Summary of computed density and volume per atom for crystals that contain silicon

Calculations with r2SCAN, carried out in the unnamed code, gave the density and volume per atom of 10 crystals that contain silicon shown in the table. The mean atomic mass column was determined from the composition alone and did not depend on the calculations.

\begin{tabular}{lrrrr}
\hline
crystal & structure & density (g/cm³) & mean atomic mass (u) & volume per atom (Å³) \\
\hline
MoSiC2 & Ima2 & 5.277 & 37 & 11.647 \\
Si9Ge2Sn & P31m & 3.314 & 43 & 21.573 \\
Si2GeSnC2 & I-4m2 & 4.868 & 45 & 15.438 \\
TiMoSiC & P6\_3mc & 6.008 & 46 & 12.708 \\
BaSrSi4 & C222\_1 & 3.824 & 56 & 24.409 \\
Si2Sn & Cm & 3.937 & 58 & 24.587 \\
Ti12In2SiSn & P-6m2 & 5.703 & 59 & 17.304 \\
ZrNiRuSi2 & I-4m2 & 7.056 & 61 & 14.457 \\
SiSn4C3 & Pmm2 & 5.888 & 67 & 19.001 \\
Ni2Pd3PtSi3 & Amm2 & 10.046 & 80 & 13.150 \\
\hline
\end{tabular}

When the crystals were compared pairwise, the one with the higher density usually had the smaller volume per atom. An exception was ZrNiRuSi2, whose density of 7.056 g/cm³ exceeded the 5.277 g/cm³ of MoSiC2, while its volume per atom of 14.457 Å³ was larger than the 11.647 Å³ of MoSiC2.

Because density is mean atomic mass over volume per atom, the heavier atoms of ZrNiRuSi2 (61 u on average, against 37 u for MoSiC2) make it denser than MoSiC2 despite its larger volume per atom. Another exception concerned Si2Sn and Si9Ge2Sn. The density of Si2Sn, 3.937 g/cm³, was higher than the 3.314 g/cm³ of Si9Ge2Sn, whereas its volume per atom, 24.587 Å³, was larger than the 21.573 Å³ found for Si9Ge2Sn. Although Si2Sn has the larger volume per atom, it is the denser of the two because its atoms are heavier on average, with a mean atomic mass of 58 u against 43 u for Si9Ge2Sn. The largest volume per atom in the set belonged to Si2Sn, at 24.587 Å³, while MoSiC2 had the smallest volume per atom, at 11.647 Å³.